Crystals of three elements compared by density, minimum direct gap and mean nearest-neighbour distance

This entry covers 10 crystals of three elements. Their density, minimum direct gap and mean nearest-neighbour distance were calculated with PBEsol, using GPAW.

```
crystal   structure  density (g/cm³)  minimum direct gap (eV)  mean nearest-neighbour distance (Å)
ZrSi5Ge6         C2              4.1                      0.4                               2.4250
Al2GaSb3      I-4m2              4.7                      0.7                               2.6569
TiCdAs2         R3m              5.2                      0.8                               2.4600
Sr2GeTe3      P-3m1              5.4                      0.9                               3.1724
BaMoS4       I4_1/a              3.7                      1.0                               2.3532
AlAsS4          I-4              2.7                      1.7                               2.2077
NaAlTe2       I-42d              3.8                      2.1                               2.7366
VInO4          C2/m              4.6                      3.0                               1.7706
RbHS         P2_1/m              2.6                      3.0                               1.9102
TiSiO4        F-43m              1.9                      4.3                               1.6618
```

The density is highest for Sr2GeTe3, with 5.4 g/cm³. It is lowest for TiSiO4, with 1.9 g/cm³. Sorting by mean nearest-neighbour distance roughly sorts by density in the same direction. The match is not exact. Compare BaMoS4 with VInO4. The mean nearest-neighbour distance of BaMoS4 is larger, at 2.3532 Å versus 1.7706 Å. Its density, at 3.7 g/cm³ versus 4.6 g/cm³, is lower all the same.